## Mean nearest-neighbour distance and shear modulus across crystals of space group Fmm2 that contain arsenic

Here 6 crystals of space group Fmm2 that contain arsenic appear with their mean nearest-neighbour distance and shear modulus, each computed with PBEsol using VASP.

```
crystal        mean nearest-neighbour distance (Å)  shear modulus (GPa)
AlGaIn2As2P2                                  2.45                35.73
Al2Ga2SbAs3                                   2.48                37.62
Al2Ga2Sb3As                                   2.54                32.15
Al2GaInSb2As2                                 2.55                30.70
In2CdSnAs2P2                                  2.56                27.76
Mg6SbAs2P                                     2.63                25.73
```

The mean nearest-neighbour distance ranges from 2.45 Å for AlGaIn2As2P2 to 2.63 Å for Mg6SbAs2P. A higher shear modulus tends to go with a smaller mean nearest-neighbour distance. Compare Al2Ga2SbAs3 with AlGaIn2As2P2: Al2Ga2SbAs3 has the higher shear modulus (37.62 GPa versus 35.73 GPa) but the larger mean nearest-neighbour distance (2.48 Å versus 2.45 Å).